## Calculated density of states near the Fermi level and maximum atomic spin moment of films with (110) faces

With PBEsol in FLEUR MaX-R8.1, the density of states near the Fermi level and maximum atomic spin moment were calculated for 6 films with (110) faces, and the table collects the results.

```
crystal	crystal structure	film	DOS within 0.2 eV of the Fermi level (states/eV per atom)	max. spin moment of an atom (μB)
FePt(110)	P4/mmm	7.6 Å	1.121	3.1
Fe2NiPt(110)	Pmmm	8.5 Å	0.868	2.9
AlFe(110)	CsCl type	10.3 Å	0.977	1.9
CoNiRu2(110)	Pmmm	4.2 Å	1.302	1.1
NiPd(110)	–	8 Å, Ni at the surface	1.667	0.9
Ni6AuPd(110)	–	8 Å, Au at the surface	1.640	0.8
```

At the extremes of density of states near the Fermi level stand NiPd(110) with 1.667 states/eV per atom and Fe2NiPt(110) with 0.868 states/eV per atom. Crystals with a higher density of states near the Fermi level tend to have a smaller maximum atomic spin moment.

The tendency does not hold for FePt(110) and Fe2NiPt(110): the density of states near the Fermi level of FePt(110) is higher (1.121 states/eV per atom against 0.868 states/eV per atom), but its maximum atomic spin moment, 3.1 μB, is larger than that of Fe2NiPt(110), 2.9 μB. The 3 crystals that contain iron have a mean density of states near the Fermi level of 0.989 states/eV per atom, the others one of 1.536 states/eV per atom.